**Computed minimum direct gaps in crystals that contain oxygen**

I ran PBEsol calculations in GPAW 26.7.0 for 13 crystals that contain oxygen, and the table gives the resulting minimum direct gaps. The geometries came from an earlier relaxation with r2SCAN. The mean atomic mass was derived from the formula rather than from the runs.

| crystal | mean atomic mass (u) | minimum direct gap (eV) |
|---|---|---|
| Bi4TeSO4 (Cmmm) | 105.96 | 1.06 |
| HfO2 (Pbca) | 70.16 | 3.82 |
| ZrHfO4 (I4_1/a) | 55.62 | 4.28 |
| LuNbO4 (Cmmm) | 55.31 | 2.35 |
| ZrHf2GeO8 (I-42m) | 54.07 | 4.17 |
| ZnWO4 (P2/c) | 52.20 | 2.66 |
| LaLuSc2O6 (P-3m1) | 49.98 | 3.04 |
| HfSiO4 (P-4m2) | 45.10 | 2.45 |
| ZrO2 (P2_1/c) | 41.07 | 3.46 |
| TiGe3O8 (C2/m) | 32.81 | 1.89 |
| CaZrAl2O6 (R32) | 28.13 | 3.69 |
| Si3SnO8 (Fmm2) | 27.58 | 3.65 |
| CaTiAl2O6 (R32) | 23.79 | 2.21 |

I could not see any clear link between the mean atomic mass and the minimum direct gap in these results. In terms of minimum direct gap, ZrHfO4 was at the top with 4.28 eV and Bi4TeSO4 at the bottom with 1.06 eV.